We calculated the product of resistivity and mean free path and basal-plane Drude plasma energy of 9 crystals of two elements. The method was PBEsol, and the program was the unnamed code.

```
crystal	structure	resistivity × mean free path (×10⁻¹⁶ Ω m²)	basal-plane Drude plasma energy (eV)
TiAl	P-6m2	9.8	4.65
Zr2Ni	I4/mcm	11.7	3.57
AgRh3	P4/mmm	6.1	6.79
LaO2	I4/mmm	11.5	1.28
CoW	P4/mmm	7.7	6.88
MoC	WC type	16.1	4.45
ScCu2	I4/mmm	13.3	4.91
Pt2Si	I4/mmm	10.9	6.03
ScCu3	I4/mmm	11.4	5.48
```

The table shows a trend. When the product of resistivity and mean free path is larger, the basal-plane Drude plasma energy is mostly lower. LaO2 and MoC are a counterexample. With 16.1 ×10⁻¹⁶ Ω m² against 11.5 ×10⁻¹⁶ Ω m², MoC has the larger product of resistivity and mean free path. But its basal-plane Drude plasma energy is higher: 4.45 eV, against 1.28 eV for LaO2. Of all crystals here, CoW has the highest basal-plane Drude plasma energy. Its value is 6.88 eV. The lowest basal-plane Drude plasma energy belongs to LaO2, with 1.28 eV. LaO2 and ScCu3 are close in product of resistivity and mean free path, with 11.5 ×10⁻¹⁶ Ω m² and 11.4 ×10⁻¹⁶ Ω m². In basal-plane Drude plasma energy they are far apart, at 1.28 eV and 5.48 eV.